I calculated the volume per atom, density of states near the Fermi level and density of 11 crystals of space group Cm that contain nitrogen with PBEsol in the unnamed code, and the table below lists the results. Mean atomic masses follow from the formulas alone.

\begin{tabular}{lrrrr}
\hline
crystal & mean atomic mass (u) & volume per atom (Å³) & DOS within 0.2 eV of the Fermi level (states/eV per atom) & density (g/cm³) \\
\hline
TaCrN2 & 65.2 & 10.9 & 0.6 & 9.9 \\
TiTaN2 & 64.2 & 12.4 & 0.6 & 8.6 \\
In4SbPN2 & 80.0 & 21.8 & 0.2 & 6.1 \\
Ga3BAs3N & 57.3 & 17.4 & 0.1 & 5.5 \\
CrWN2 & 66.0 & 10.4 & 0.6 & 10.5 \\
AlGa3AsN3 & 44.1 & 13.5 & 0.1 & 5.4 \\
W3Mo2N5 & 81.3 & 10.0 & 0.5 & 13.5 \\
Ta2WMoN4 & 87.2 & 12.3 & 0.7 & 11.8 \\
TiW2CN2 & 75.9 & 9.9 & 0.1 & 12.7 \\
Ta3CN2 & 97.1 & 10.8 & 0.4 & 14.9 \\
TaWN2 & 98.2 & 12.2 & 0.5 & 13.4 \\
\hline
\end{tabular}

As a rough rule, a larger volume per atom comes with a lower density in these crystals. Compare Ta3CN2 and TiW2CN2. The volume per atom of Ta3CN2 is larger (10.8 Å³ against 9.9 Å³), and still its density is higher (14.9 g/cm³ against 12.7 g/cm³). Ta3CN2 is the denser of the two even though its volume per atom is larger. The reason is that its atoms are heavier on average, 97.1 u against 75.9 u for TiW2CN2. TaWN2 and CrWN2 likewise do not fit. I get a larger volume per atom for TaWN2 (12.2 Å³) than for CrWN2 (10.4 Å³), and still the density of TaWN2 (13.4 g/cm³) is higher than that of CrWN2 (10.5 g/cm³). Although TaWN2 takes more room per atom than CrWN2, it comes out denser, because its atoms average 98.2 u while those of CrWN2 average 66.0 u. In4SbPN2 has the largest volume per atom in the table (21.8 Å³), and TiW2CN2 has the smallest volume per atom (9.9 Å³). Similar volume per atom, different density: TaCrN2 has 10.9 Å³ and 9.9 g/cm³, Ta3CN2 has 10.8 Å³ and 14.9 g/cm³.